Maximum atomic spin moment and change in volume per atom of point defects in crystals that contain iron

Below are the maximum atomic spin moment and change in volume per atom for 8 point defects in crystals that contain iron. All values come from PBE calculations that I ran in VASP.

\begin{tabular}{lrrrr}
\hline
crystal & crystal structure & defect & max. spin moment of an atom (μB) & change in volume (\%) \\
\hline
Ga2FeNi5N2 & I4/mmm & 20\% In & 1.9 & 14.16 \\
Fe3CoB4 & Pm & 12.5\% P & 1.1 & 4.42 \\
Fe2CoNi & P4/mmm & 25\% Zn & 2.7 & 1.28 \\
InFeO3 & R32 & Mn-doped, cell of 40 atoms & 3.8 & -0.17 \\
FeH4Cl2O2 & C2/m & 12.5\% N & 3.7 & -0.53 \\
Fe2Ni2PdPt3 & Cmmm & 25\% Co & 3.2 & -0.56 \\
ScFeBi2O6 & R3 & Pb-doped, cell of 30 atoms & 4.0 & -2.86 \\
In2FeS4 & spinel & 12.5\% Co & 3.3 & -4.14 \\
\hline
\end{tabular}

No crystal in the table exceeds Pb-doped ScFeBi2O6 in maximum atomic spin moment (4.0 μB), and none falls below Fe3CoB4 with 12.5% P (1.1 μB). Sorting the table by maximum atomic spin moment puts most crystals in roughly the reverse order by change in volume per atom, so a larger maximum atomic spin moment usually means a smaller change in volume per atom. Not every crystal fits. Compared with Fe2Ni2PdPt3 with 25% Co, Mn-doped InFeO3 has a larger maximum atomic spin moment (3.8 μB versus 3.2 μB) but a larger change in volume per atom (-0.17 % versus -0.56 %).